## Computed estimated Vickers hardness, longitudinal speed of sound and density across crystals of four elements

This table summarizes estimated Vickers hardness, longitudinal speed of sound and density of 11 crystals of four elements, as computed at the PET-OMAD-S+D3(BJ) level with UPET.

```
crystal      structure  estimated Vickers hardness (GPa)  longitudinal speed of sound (km/s)  density (g/cm³)
AlGaInSb3           Cm                              3.60                                 3.9              5.4
Al5In2As6P          Cm                              4.94                                 5.1              4.3
Al5In3As4P4         P1                              4.96                                 5.3              4.1
Al3In5P4N4        P3m1                              5.27                                 5.5              4.9
AlGaInP3          Imm2                              5.50                                 5.7              4.0
Al6GaAs6P         Imm2                              5.58                                 5.6              3.9
GaIn2AsN2         Imm2                              6.50                                 5.1              6.5
Al2Ga4P5N           C2                              7.39                                 6.4              3.9
AlGaIn4N6         P3m1                              8.98                                 6.0              6.5
Si2Ge3SnN8          Pm                             10.54                                 7.1              4.9
AlGaInN3            Cm                             12.24                                 7.0              5.8
```

- Across the set, longitudinal speed of sound spans 3.9 km/s (AlGaInSb3) to 7.1 km/s (Si2Ge3SnN8).
- A higher estimated Vickers hardness mostly goes with a higher longitudinal speed of sound, though not in every case.
- Compared with Al3In5P4N4, GaIn2AsN2 has a higher estimated Vickers hardness (6.50 GPa versus 5.27 GPa) and yet a lower longitudinal speed of sound (5.1 km/s versus 5.5 km/s).